Worked example: the band gaps of crystals of space group Imma

Here we look at 15 crystals of space group Imma. Their band gaps, as listed below, are results of calculations with PBEsol, performed in Quantum ESPRESSO 7.5. The column of mean atomic masses requires no calculation of this kind, since it is determined by the formula alone. As a rule, the band gaps obtained with PBEsol fall below the measured ones.

| crystal | band gap (eV) | mean atomic mass (u) |
|---|---|---|
| TaVRe | 0.0 | 139 |
| FeCoB2 | 0.0 | 34 |
| Li2CoNiO4 | 0.0 | 24 |
| AlCo2O4 | 0.0 | 30 |
| TiTaC2 | 0.0 | 63 |
| AlGaSe3 | 0.0 | 67 |
| BaSnO3 | 0.8 | 61 |
| MgIn2O4 | 1.4 | 45 |
| Si2GeN4 | 1.8 | 26 |
| SrTiO3 | 1.9 | 37 |
| Mg2TiO4 | 2.7 | 23 |
| La2HfTiO7 | 3.2 | 56 |
| LaGaO3 | 3.5 | 51 |
| SrZrO3 | 3.6 | 45 |
| SrHfO3 | 4.0 | 63 |

The series SrTiO3 1.9 eV, SrZrO3 3.6 eV, SrHfO3 4.0 eV is instructive. Only one element changes, moving down a group of the periodic table, and the band gap rises at every step. For the crystals listed, mean atomic mass and band gap appear to be unrelated. Averaged over the 3 crystals that contain strontium, the band gap comes to 3.2 eV, compared with 1.1 eV for the others.